Band gaps in a set of crystals of space group P3m1

For 18 crystals of space group P3m1 we calculated the band gaps with mBJ, using VASP 6.6.1, and the results are collected in the following table. The geometries were not relaxed in this step, but earlier with PBE. Note for the mean atomic mass: it comes from the formula alone, not from the calculations.

```
crystal     mean atomic mass (u)  band gap (eV)
In3SbAs2                   102.7           0.00
GaInAs2                     83.6           0.35
MgSnN2                      42.8           0.60
GaAlSb2                     85.1           0.68
ZnIn6SiN8                   55.9           0.69
Ga2InAs2P                   72.5           0.76
CdHgSeS                    106.0           0.79
AlIn3N4                     53.4           1.17
YScAlN3                     33.8           1.28
Ga2InN3                     49.4           1.42
Zn6Te2SeS3                  68.6           1.54
AlGaIn2N4                   47.8           1.54
InAlN2                      42.5           1.79
YAlGaN3                     37.9           1.96
ZnBeTeSe                    70.2           2.03
YAlInN3                     45.5           2.49
Al5GaN6                     24.1           4.33
Al7GaN8                     23.2           4.38
```

The band gap spans from 0.00 eV for In3SbAs2 to 4.38 eV for Al7GaN8. On the whole, the mean atomic mass goes down as the band gap goes up: where the band gap is larger, the mean atomic mass tends to be lower.

Not every pair fits. ZnBeTeSe has a band gap of 2.03 eV and MgSnN2 one of 0.60 eV, so the band gap of ZnBeTeSe is larger, but the mean atomic mass of ZnBeTeSe is higher: 70.2 u, compared with 42.8 u for MgSnN2. YAlInN3 and YScAlN3 are another exception: YAlInN3 has the larger band gap (2.49 eV against 1.28 eV), yet its mean atomic mass is higher, at 45.5 u compared with 33.8 u. Among the crystals that contain arsenic, 3 in all, the mean band gap is 0.37 eV, while the remaining crystals average 1.78 eV.